Computed density and mean nearest-neighbour distance of crystals that contain oxygen

For 14 crystals that contain oxygen, we calculated the density and mean nearest-neighbour distance with MACE-MPA-0 in MACE, and the results are collected below. The mean atomic mass depends only on the formula, so it is not an outcome of the calculations.

\begin{tabular}{lrrrr}
\hline
crystal & structure & density (g/cm³) & mean nearest-neighbour distance (Å) & mean atomic mass (u) \\
\hline
BeSeO4 & I-4 & 3.1 & 1.6427 & 25.33 \\
Sc2SiO5 & Cmc2\_1 & 3.5 & 1.8645 & 24.75 \\
Ca2Ti2O5 & P4/mmm & 3.8 & 2.1126 & 28.43 \\
ZrMnB2O6 & R-3 & 4.0 & 1.5507 & 26.38 \\
Mg2Al3InO8 & Cm & 4.1 & 1.9252 & 26.60 \\
La4MgP4O & P-43m & 4.8 & 2.3980 & 71.98 \\
Mg2Zn5CdO8 & P1 & 5.0 & 2.0047 & 38.49 \\
TiSnO4 & P-4m2 & 5.7 & 1.9694 & 38.43 \\
Ti2TaNbO8 & Pmmm & 6.0 & 2.0038 & 41.47 \\
MgBi2O5 & Cmcm & 6.7 & 2.1624 & 65.28 \\
CoPdO2 & R-3m & 7.5 & 1.9646 & 49.34 \\
Pd2SeO & Fmmm & 7.6 & 2.2320 & 76.95 \\
Ag2HgO2 & I4/mmm & 9.0 & 2.2043 & 89.67 \\
BiO2 & fluorite & 9.4 & 2.4033 & 80.33 \\
\hline
\end{tabular}

Crystals with a higher mean atomic mass mostly show a larger mean nearest-neighbour distance as well, with some exceptions. This does not hold for CoPdO2 and Ca2Ti2O5. The mean atomic mass of CoPdO2 is higher (49.34 u against 28.43 u), but its mean nearest-neighbour distance of 1.9646 Å is smaller than the 2.1126 Å of Ca2Ti2O5. The mean nearest-neighbour distance is largest for BiO2 and smallest for ZrMnB2O6, at 2.4033 Å and 1.5507 Å respectively.